## Results for crystals of space group P6_3mc: band gaps

For this sheet I ran SCAN calculations in GPAW on 10 crystals of space group P6_3mc. The table gives the resulting band gaps. I took the crystal structures from earlier relaxations with PBE+D3(BJ). The mean atomic mass is not a result of my calculations. It follows directly from the formula.

```
crystal  mean atomic mass (u)  band gap (eV)
ReTeS                     115           0.00
NbTeSe                    100           0.00
HfSeS                      97           0.87
MoTeS                      85           0.45
NbTeS                      84           0.00
HfS2                       81           1.25
GaSe                       74           1.18
MoSeS                      69           0.79
GeSeS                      61           0.00
VSeS                       54           0.00
```

Of the crystals in the table, 4 contain tellurium. Their mean band gap is 0.11 eV, against 0.68 eV for the remaining ones. Sorting the crystals by band gap does not bring their mean atomic mass into any recognisable order.